For 12 crystals that contain tin, the Debye temperature and Young's modulus were calculated with HSE06 using the unnamed plane-wave code. The results are collected in the following table.

```
crystal        structure  elastic Debye temperature (K)  Young's modulus (GPa)
AuSn           NiAs type                         164.40                     61
SnO2               I-42d                         176.39                     21
InCuSn      half-Heusler                         216.95                     66
CdSnO3               R3c                         474.36                    212
InNiSn            I4/mmm                         289.40                    118
VSnO4               Cmmm                         680.34                    316
ZrSn2               Cmcm                         310.06                    141
CuPd2Sn           P4/mmm                         288.62                    132
InNiSn      half-Heusler                         286.22                    115
RuSn2             I4/mcm                         342.90                    191
Si2Ge3SnN8            Pm                         594.90                    218
Co2IrSn3            Cmmm                         362.02                    215
```

The highest Young's modulus in the table belongs to VSnO4, at 316 GPa. The lowest belongs to SnO2, at 21 GPa. In most cases, a crystal with a higher Debye temperature also has a higher Young's modulus. SnO2 and AuSn run against this tendency. SnO2 has the higher Debye temperature of the two (176.39 K against 164.40 K), yet its Young's modulus is lower (21 GPa against 61 GPa).